### Calculated electron affinity and band gap of films with (001) faces

For 8 films with (001) faces, I calculated the electron affinity and band gap with LDA in CP2K. The results are in the table below.

| crystal | crystal structure | film | electron affinity (eV) | band gap (eV) |
|---|---|---|---|---|
| LaAs2(001) | P2_1/c | 10.2 Å | 3.4 | 0.2 |
| SnSO(001) | P2_13 | 8.6 Å | 5.5 | 0.6 |
| CdAs(001) | Pbca | 8.0 Å | 4.0 | 0.7 |
| Mg2ZnO3(001) | – | 9 Å, Mg at the surface | 3.2 | 1.1 |
| Si(001) | diamond | 8.2 Å, H-capped | 3.8 | 1.4 |
| CaMgZnO3(001) | – | 9 Å, Ca at the surface | 1.7 | 1.4 |
| TiO2(001) | I4_1/amd | 4.9 Å | 4.6 | 1.7 |
| Al2O3(001) | C2/m | 10.9 Å | 3.9 | 3.0 |

Of the crystals in the table, SnSO(001) has the largest electron affinity, at 5.5 eV, and CaMgZnO3(001) has the smallest electron affinity, at 1.7 eV. Across these crystals, the electron affinity and the band gap vary without any clear relation to each other.